Point defects in crystals that contain niobium: maximum atomic spin moment, distance to the site's neighbours and maximum gap near the Fermi level

The data set covers 7 point defects in crystals that contain niobium. For each crystal it gives maximum atomic spin moment, distance to the site's neighbours and maximum gap near the Fermi level, calculated with r2SCAN using the unnamed code.

\begin{tabular}{lrrrrr}
\hline
crystal & crystal structure & defect & max. spin moment of an atom (μB) & mean distance to neighbours (Å) & max. gap near the Fermi level (eV) \\
\hline
TaNb2VO10 & Amm2 & 12.5\% Ti & 0.2 & 1.8786 & 1.962 \\
Nb2Cu3O8 & P-1 & Mo-doped, cell of 26 atoms & 0.7 & 1.9633 & 0.439 \\
Y2TaNbO8 & C2 & N-doped, cell of 24 atoms & 0.6 & 1.9771 & 2.440 \\
Ba2LaNbO6 & C2/m & 16.7\% Sn & 0.1 & 2.0756 & 3.721 \\
Li2TaNbO6 & R3 & Zr-doped, cell of 40 atoms & 0.1 & 2.0877 & 3.929 \\
NbInO4 & P2/c & P-doped, cell of 24 atoms & 0.5 & 2.3980 & 1.268 \\
NbTl3S4 & I-43m & 8.33\% Hg & 0.3 & 2.9728 & 1.375 \\
\hline
\end{tabular}

Where the maximum gap near the Fermi level is larger, the maximum atomic spin moment is usually smaller. N-doped Y2TaNbO8 and NbTl3S4 with 8.33% Hg run against this tendency. The maximum gap near the Fermi level of N-doped Y2TaNbO8 is larger, at 2.440 eV against 1.375 eV. Yet its maximum atomic spin moment is larger, at 0.6 μB against 0.3 μB.